Table of minimum direct gap, volume per atom and effective electron mass for crystals that contain potassium

The table lists minimum direct gap, volume per atom and effective electron mass for 14 crystals that contain potassium. All values were calculated with PBE in Quantum ESPRESSO. Calculations of this kind do not establish that a crystal can be made. Some of the crystals here exist only on paper.

| crystal | minimum direct gap (eV) | volume per atom (Å³) | electron mass (mₑ) |
|---|---|---|---|
| K5NaTe3 (P-62m) | 1.11 | 45.062 | 0.24 |
| K2Se (antifluorite) | 2.24 | 38.317 | 0.32 |
| KBaI3 (R-3) | 4.11 | 53.949 | 0.35 |
| KSrBr3 (P4/mbm) | 3.98 | 39.811 | 0.39 |
| KTaO3 (cubic perovskite) | 2.80 | 13.049 | 0.41 |
| K2BrCl (P4/mmm) | 4.62 | 35.127 | 0.42 |
| KNbS3 (R3m) | 1.37 | 24.218 | 0.43 |
| KNaP2O6 (R3) | 4.72 | 11.467 | 0.50 |
| KLi6BiO6 (R-3m) | 1.54 | 11.013 | 0.50 |
| K2PtBr6 (Fm-3m) | 1.14 | 32.495 | 0.51 |
| CsKPbH6O6 (R3) | 2.11 | 12.730 | 0.53 |
| KLi7O4 (P-43m) | 4.05 | 10.226 | 0.59 |
| K4LiAlF8 (C2/m) | 5.73 | 15.420 | 0.61 |
| KLiTa2O6 (R3m) | 2.70 | 12.883 | 0.64 |

The effective electron mass does not follow the minimum direct gap in any clear way here.